# Young's modulus and minimum optical phonon frequency of crystals of space group P-6m2

For 11 crystals of space group P-6m2, the table gives the Young's modulus and minimum optical phonon frequency as calculated with SevenNet-0 in SevenNet.

```
crystal    Young's modulus (GPa)  min. optical phonon at Γ (cm⁻¹)
Sc2AlGaO6                  222.6                           120.76
HfVN2                      228.6                           104.57
CoNiRu2                    153.1                            75.00
Ti4TeSe3                   114.2                            73.13
AlCo2Ag                    118.9                            72.87
NbMoN2                     196.4                            54.07
Zr4AlGaC2                  116.4                            48.86
NbAlMoC                    136.8                            48.39
NiCuPt2                    152.0                            47.81
Cs2TiPCl                    18.3                            32.78
HgSbTe2                     14.5                           -79.16
```

The Young's modulus ranges from 14.5 GPa for HgSbTe2 to 228.6 GPa for HfVN2. In most cases, a crystal whose Young's modulus is higher also has a higher minimum optical phonon frequency. An exception: NiCuPt2, with a higher Young's modulus than Ti4TeSe3 (152.0 GPa against 114.2 GPa), has a minimum optical phonon frequency of 47.81 cm⁻¹, which is lower than the 73.13 cm⁻¹ of Ti4TeSe3. A negative entry in the phonon table denotes an imaginary frequency. Its presence shows that the structure is not stable in this form. It should be kept in mind that these calculations do not decide whether all of the crystals can be made, and that some exist only on paper.